### Point defects in crystals that contain magnesium: calculated defect formation energy, outward shift of the neighbours and maximum shift of a host atom

The values in this table were calculated, not taken from elsewhere: defect formation energy, outward shift of the neighbours and maximum shift of a host atom for 12 point defects in crystals that contain magnesium, from MACE-MPA-0 runs in MACE.

```
crystal    crystal structure                                               defect  defect formation energy (eV)  mean outward shift of neighbours (Å)  max. shift of a host atom (Å)
MgZnGe2O6                 R3                  Mg-on-Zn antisite, cell of 40 atoms                        −2.848                                   0.0                          0.028
MgZn4O5                   Cm    Mg-on-Zn antisite (site 1 of 4), cell of 30 atoms                        −2.391                                   0.0                          0.025
Mg2VGaP4                 I-4                   Ga-on-V antisite, cell of 32 atoms                        −0.092                                   0.1                          0.100
MgCdTe2                 P3m1                  Cd-on-Mg antisite, cell of 36 atoms                         0.842                                   0.0                          0.070
Mg2GeSnO6                 R3                  Mg-on-Ge antisite, cell of 40 atoms                         1.330                                   0.1                          0.169
MgHf3N4                Pm-3m                         Mg vacancy, cell of 31 atoms                         1.388                                   0.1                          0.076
MgHgS2                  P3m1  S vacancy (next to 3 Hg and 1 Mg), cell of 35 atoms                         1.526                                  −0.1                          1.264
KMgBi                 P4/nmm                         Bi vacancy, cell of 23 atoms                         2.500                                  −0.1                          0.219
Mg6ZnCdO8             P4/mmm    Cd-on-Mg antisite (site 2 of 3), cell of 32 atoms                         4.232                                   0.1                          0.139
MgSiN2                 I-42d                  Mg-on-Si antisite, cell of 32 atoms                         5.058                                   0.3                          0.282
Mg3Zn4O7                 R3m           Mg vacancy (site 2 of 3), cell of 41 atoms                         6.967                                   0.3                          0.289
MgAl4CdO8              F-43m  O vacancy (next to 3 Al and 1 Mg), cell of 27 atoms                         7.840                                  −0.1                          0.176
```

There was a general tendency for a larger maximum shift of a host atom to go with a higher defect formation energy. This did not hold for the S vacancy in MgHgS2 compared with the O vacancy in MgAl4CdO8. With a larger maximum shift of a host atom of 1.264 Å against 0.176 Å, the S vacancy in MgHgS2 still had a lower defect formation energy, 1.526 eV against 7.840 eV.